**Table of maximum gap near the Fermi level and change in volume per atom: point defects in crystals that contain boron**

This table holds maximum gap near the Fermi level and change in volume per atom of 8 point defects in crystals that contain boron. Each value is a rev-vdW-DF2 result from VASP 6.6.1.

| crystal | crystal structure | defect | max. gap near the Fermi level (eV) | change in volume (%) |
|---|---|---|---|---|
| BPS4 | I222 | 25% Ge, +2.4% biaxial strain in the (001) plane | 1.806 | 0.2 |
| InB5N6 | Cm | 5.56% C | 0.996 | 1.2 |
| GaBP2 | R3m | Sn-doped, cell of 28 atoms | 0.310 | 1.6 |
| BN | Fmm2 | C-doped, cell of 24 atoms | 2.114 | 0.6 |
| Al2B3N5 | Cm | 6.67% C | 2.166 | 0.7 |
| AlB3N4 | Pm | Ge-doped, cell of 32 atoms | 1.013 | 3.0 |
| BP | P-6m2 | O-doped, cell of 36 atoms | 0.586 | -3.0 |
| AlBN2 | Cm | S-doped, cell of 36 atoms | 1.144 | 5.2 |

Al2B3N5 with 6.67% C has the largest maximum gap near the Fermi level in the table, 2.166 eV. Sn-doped GaBP2 has the smallest, 0.310 eV. In this table, maximum gap near the Fermi level and change in volume per atom show no clear relation. Mean maximum gap near the Fermi level: 0.901 eV for the 3 crystals that contain phosphorus, 1.487 eV for the others.